Summary: electron affinity, ionisation energy and minimum direct gap of films with (11-20) faces

The table lists the electron affinity, ionisation energy and minimum direct gap of 8 films with (11-20) faces, which I calculated with PBE in GPAW. All structures come from an earlier relaxation with PBEsol.

| crystal | crystal structure | film | electron affinity (eV) | ionisation energy (eV) | minimum direct gap (eV) |
|---|---|---|---|---|---|
| Zn2TeSe(11-20) | P3m1 | 8.3 Å | 3.5 | 5.5 | 1.99 |
| ZnHgS2(11-20) | P3m1 | 5.9 Å | 4.1 | 6.0 | 1.88 |
| MgZn3O4(11-20) | P3m1 | 6.5 Å | 4.1 | 5.9 | 1.83 |
| CdSe(11-20) | wurtzite | 6.4 Å | 4.0 | 5.8 | 1.79 |
| ScInN2(11-20) | P3m1 | 3.5 Å | 2.9 | 4.5 | 1.71 |
| InAlN2(11-20) | R3m | 6.6 Å | 4.2 | 5.3 | 1.26 |
| AlIn2Sb2P(11-20) | P3m1 | 8.7 Å | 3.9 | 4.8 | 1.16 |
| ZnTe(11-20) | P6_422 | 7.8 Å | 3.6 | 4.3 | 0.68 |

The ionisation energy ranges from 4.3 eV for ZnTe(11-20) to 6.0 eV for ZnHgS2(11-20). Most crystals with a higher ionisation energy also have a larger minimum direct gap. An exception to this tendency: MgZn3O4(11-20) has an ionisation energy of 5.9 eV, above the 5.5 eV of Zn2TeSe(11-20), but its minimum direct gap (1.83 eV) is smaller than that of Zn2TeSe(11-20) (1.99 eV). The 3 crystals that contain indium have a mean ionisation energy of 4.9 eV, the others one of 5.5 eV.